Poisson's ratio and volume per atom of crystals of space group P-3m1 that contain tellurium

Each of the 8 crystals of space group P-3m1 that contain tellurium in the table was calculated with LDA in CP2K, and the columns give the Poisson's ratio and volume per atom that came out.

```
crystal,Poisson's ratio,volume per atom (Å³)
GeSnTe4,0.3922,28.3
ZnPb2Te2S,0.3424,26.1
CdPb2Te2S,0.3142,27.6
Al2Ge2Te5,0.2862,26.0
Y2Ge2Te5,0.2487,29.3
SnPb2Te2S,0.2451,28.9
GeBi2Sb2Te7,0.2283,31.0
Mo2Te3Se,0.2078,23.4
```

Among these crystals, Mo2Te3Se has the smallest volume per atom, 23.4 Å³, while GeBi2Sb2Te7 has the largest volume per atom, 31.0 Å³. Taken side by side, the volume per atom and the Poisson's ratio of these crystals scatter without a clear pattern.